### Computed density of states near the Fermi level and outward shift of the neighbours, point defects in crystals that contain nitrogen

The table lists the density of states near the Fermi level and outward shift of the neighbours of 13 point defects in crystals that contain nitrogen, calculated with PBEsol in VASP.

| crystal | crystal structure | defect | DOS within 0.4 eV of the Fermi level (states/eV per atom) | mean outward shift of neighbours (Å) |
|---|---|---|---|---|
| WMo3N4 | P-3m1 | Mo-on-W antisite, cell of 32 atoms | 0.42 | 0.0 |
| ZrTiNbN3 | Imm2 | Nb-on-Zr antisite, cell of 30 atoms | 0.40 | 0.0 |
| Nb2CN | R-3m | N vacancy, cell of 27 atoms | 0.34 | 0.0 |
| Hf2Ti2CN3 | R-3m | Ti-on-Hf antisite, cell of 32 atoms | 0.32 | 0.0 |
| Ti2CN | Pmmn | C-on-N antisite, cell of 32 atoms | 0.26 | 0.0 |
| Ti4CN3 | Cmmm | N vacancy (site 2 of 2), cell of 31 atoms | 0.35 | 0.1 |
| WMoN2 | P3m1 | Mo vacancy (site 1 of 2), cell of 31 atoms | 0.37 | 0.0 |
| Hf3TiN4 | Pm-3m | Hf vacancy, cell of 31 atoms | 0.35 | 0.0 |
| Zr2Nb3CN4 | Cm | N vacancy (site 3 of 4), cell of 29 atoms | 0.35 | 0.1 |
| Zr2Hf2C3N | R-3m | C vacancy (next to 6 Zr), cell of 31 atoms | 0.22 | 0.1 |
| ZrTiN2 | P4/mmm | Zr-on-Ti antisite, +1.5% biaxial strain in the (001) plane, cell of 32 atoms | 0.39 | 0.1 |
| HfTiN2 | P-6m2 | Ti-on-Hf antisite, cell of 36 atoms | 0.30 | 0.0 |
| ZrHf6InN8 | Fm-3m | N vacancy (next to 6 Hf), cell of 31 atoms | 0.31 | 0.0 |

The Mo-on-W antisite in WMo3N4 has the highest density of states near the Fermi level in the table (0.42 states/eV per atom), and the C vacancy in Zr2Hf2C3N has the lowest density of states near the Fermi level (0.22 states/eV per atom). No consistent trend connects the outward shifts of the neighbours to the densities of states near the Fermi level in this set. Averaged over the 5 crystals that contain hafnium, the density of states near the Fermi level is 0.30 states/eV per atom. For the remaining crystals it is 0.36 states/eV per atom.